Calculated effective electron mass and mean nearest-neighbour distance of crystals of space group R3m

We computed the effective electron mass and mean nearest-neighbour distance of 17 crystals of space group R3m at the PBEsol level in VASP, and the table gathers the values.

| crystal | electron mass (mₑ) | mean nearest-neighbour distance (Å) |
|---|---|---|
| Si6SnC7 | 0.40 | 1.895 |
| Na4ZnAsP | 0.17 | 2.635 |
| B4SbAs2P | 0.32 | 2.046 |
| MgScGaO4 | 0.41 | 1.971 |
| ZnCd4Te4Se | 0.05 | 2.704 |
| NaAsNCl | 0.53 | 2.367 |
| MgBe3Se2S2 | 0.38 | 2.175 |
| Al2Ga2SbAs3 | 0.04 | 2.476 |
| Y2Sc2GaN5 | 0.26 | 2.274 |
| ZnPbSe2 | 0.43 | 2.564 |
| Mg2TeS | 0.22 | 2.535 |
| Na2Cd3SeS3 | 0.15 | 2.605 |
| CaAsCN | 1.39 | 1.694 |
| Zn4HgTe5 | 0.05 | 2.644 |
| HgPb3Se4 | 0.13 | 2.797 |
| Ti2Ni2SiGe | 0.86 | 2.384 |
| NaPCO | 1.48 | 1.667 |

The mean nearest-neighbour distance is largest for HgPb3Se4 (2.797 Å) and smallest for NaPCO (1.667 Å). Broadly, where the effective electron mass is larger, the mean nearest-neighbour distance is smaller. One departure concerns ZnPbSe2 and Y2Sc2GaN5. With 0.43 mₑ, ZnPbSe2 has a larger effective electron mass than Y2Sc2GaN5 with 0.26 mₑ, but its mean nearest-neighbour distance is larger: 2.564 Å compared with 2.274 Å. Na4ZnAsP and Al2Ga2SbAs3 form a further exception. At 0.17 mₑ, Na4ZnAsP has a larger effective electron mass than Al2Ga2SbAs3, which reaches 0.04 mₑ. Its mean nearest-neighbour distance, however, is larger than that of Al2Ga2SbAs3, with 2.635 Å against 2.476 Å.